Here we compare 13 point defects in crystals that contain molybdenum. We calculate their gap between filled and empty levels and defect formation energy with PBE+D3(BJ), using VASP 6.6.1.

```
crystal      crystal structure                                                                         defect  gap between filled and empty levels (eV)  defect formation energy (eV)
WMoSe4                   P-6m2  W-on-Mo antisite, +0.75% biaxial strain in the (0001) plane, cell of 24 atoms                                     0.787                         0.355
Mo2Se3S                   P3m1                                             Se-on-S antisite, cell of 24 atoms                                     0.677                         0.447
WMo3SeS7                  P3m1                                             Mo-on-W antisite, cell of 48 atoms                                     0.600                        -0.201
MoSeS                    P-6m2                                                   Se vacancy, cell of 23 atoms                                     0.339                         2.843
Mo4Te2Se3S3               P3m1                              Te-on-Se antisite (site 1 of 3), cell of 36 atoms                                     0.286                         0.723
WMo3Se2S6                 Pmm2                             S vacancy (next to 1 Mo and 2 W), cell of 23 atoms                                     0.269                         3.546
W2MoSe2S4                 P3m1                                     Se vacancy (site 1 of 2), cell of 35 atoms                                     0.215                         2.776
WMo3Se3S5                   Cm                                      S vacancy (site 2 of 5), cell of 23 atoms                                     0.206                         3.459
Mo4SeS7                   P3m1                              Se-on-Mo antisite (site 2 of 4), cell of 48 atoms                                     0.000                         6.157
WMo2Se3S3                   Cm                            Mo vacancy (next to 2 S and 4 Se), cell of 26 atoms                                     0.000                         6.006
W3MoTe4Se4                  Cm                            W vacancy (next to 5 Se and 1 Te), cell of 23 atoms                                     0.000                         4.093
WMoSe2S2                  P3m1                            Mo vacancy (next to 3 S and 3 Se), cell of 35 atoms                                     0.000                         5.753
W3MoSe6S2                 P3m1                                S-on-W antisite (site 2 of 3), cell of 36 atoms                                     0.000                         4.802
```

The defect formation energy ranges from -0.201 eV for the Mo-on-W antisite in WMo3SeS7 to 6.157 eV for the Se-on-Mo antisite in Mo4SeS7. The defect formation energy and the gap between filled and empty levels mostly move in opposite directions in this table. Compare the W-on-Mo antisite in WMoSe4 and the Mo-on-W antisite in WMo3SeS7. The defect formation energy of the W-on-Mo antisite in WMoSe4 is higher, 0.355 eV against -0.201 eV, but its gap between filled and empty levels is larger: 0.787 eV against 0.600 eV.

We treat the defects as neutral and take the pure elements as the source and sink of exchanged atoms.